The table lists the density, density of states near the Fermi level, formation energy and mean nearest-neighbour distance of 10 crystals that contain nickel, all calculated with PBE in ABINIT.

```
crystal             density (g/cm³)  DOS within 0.2 eV of the Fermi level (states/eV per atom)  formation energy (eV/atom)  mean nearest-neighbour distance (Å)
NiIrRu2 (P-6m2)              14.043                                                      1.134                        0.07                                2.604
NiMo3 (Cu3Au type)            9.897                                                      0.860                        0.10                                2.739
Al3Ni2Rh (P4/mmm)             6.609                                                      0.385                       -0.79                                2.528
CoNiRu2 (P-6m2)              10.665                                                      1.106                        0.14                                2.548
AlCoNiIr (F-43m)             11.184                                                      0.798                       -0.31                                2.532
AlNiCu (P3m1)                 6.591                                                      0.538                       -0.16                                2.489
TiNi (P4/nmm)                 6.439                                                      1.222                       -0.31                                2.507
Al4NiPt3 (R3)                10.909                                                      0.203                       -0.94                                2.533
NiPtRu2 (P-6m2)              13.845                                                      1.363                        0.15                                2.597
NiRu2Mo (P-6m2)              10.779                                                      1.422                        0.12                                2.616
```

Sorting the table by formation energy shows the density of states near the Fermi level increasing for the most part. NiMo3 and TiNi do not fit the pattern. With 0.10 eV/atom, NiMo3 has a higher formation energy than TiNi with -0.31 eV/atom, yet the density of states near the Fermi level of NiMo3 (0.860 states/eV per atom) is lower than that of TiNi (1.222 states/eV per atom). For the 4 crystals that contain aluminium, the mean formation energy comes to -0.55 eV/atom. The remaining crystals average 0.05 eV/atom. Of the crystals in the table, NiPtRu2 has the highest formation energy, at 0.15 eV/atom, and Al4NiPt3 the lowest, at -0.94 eV/atom.